The values in the following table are the surface energy and mean nearest-neighbour distance of 11 films that contain strontium. I obtained them from PBEsol calculations carried out in Quantum ESPRESSO.

```
crystal	crystal structure	film	surface energy (J/m²)	mean nearest-neighbour distance (Å)
SrHfB2C2(11-20)	P-3m1	4.4 Å	1.44	1.944
SrRuO3(100)	Pnma	11.0 Å	1.28	2.039
Sr2HfTiO6(100)	I4/m	11.2 Å	1.17	2.041
Sr4CoCuN4(100)	C2/m	18.6 Å	0.67	2.078
Sr2VO4(001)	I4/mmm	12.6 Å	0.69	2.096
Sr2PdO3(010)	Immm	6.0 Å	1.20	2.171
Sr2N(11-20)	R-3m	7.6 Å	0.58	2.357
SrCu2S2(100)	I4/mmm	11.2 Å	0.91	2.387
SrPd2Ge2(100)	I4/mmm	6.5 Å	1.04	2.606
SrCl2(111)	fluorite	4.0 Å	0.22	3.019
K5Sr2As3(100)	I4/mmm	5.4 Å	0.29	3.184
```

I see a general tendency for the surface energy to be lower in crystals whose mean nearest-neighbour distance is larger. Compare SrPd2Ge2(100) and Sr4CoCuN4(100). Although the mean nearest-neighbour distance of SrPd2Ge2(100) (2.606 Å) is larger than that of Sr4CoCuN4(100) (2.078 Å), the surface energy of SrPd2Ge2(100) (1.04 J/m²) is higher than that of Sr4CoCuN4(100) (0.67 J/m²).